Listed in this table are 7 gallium interstitials in crystals that contain arsenic, together with their maximum shift of a host atom and maximum gap near the Fermi level. All values were calculated with PBEsol using VASP.

| crystal | crystal structure | defect | max. shift of a host atom (Å) | max. gap near the Fermi level (eV) |
|---|---|---|---|---|
| Al2GaAs3 | P3m1 | Ga interstitial, cell of 25 atoms | 0.192 | 0.6 |
| Al4GaAsP4 | Cm | Ga interstitial, cell of 31 atoms | 0.244 | 1.0 |
| Ga4As3P | R3m | Ga interstitial, cell of 33 atoms | 0.212 | 0.4 |
| AlGa2As2P | Pm | Ga interstitial, cell of 25 atoms | 0.173 | 0.3 |
| Al4GaInAs6 | C222 | Ga interstitial, cell of 25 atoms | 2.373 | 0.4 |
| AlGa2AsP2 | P3m1 | Ga interstitial, cell of 25 atoms | 0.184 | 0.5 |
| Ga3As2P | P3m1 | Ga interstitial, cell of 25 atoms | 2.350 | 0.3 |

Within this set of crystals, the maximum gap near the Fermi level shows no evident dependence on the maximum shift of a host atom. The values of maximum shift of a host atom lie between 0.173 Å, found for the Ga interstitial in AlGa2As2P, and 2.373 Å, found for the Ga interstitial in Al4GaInAs6.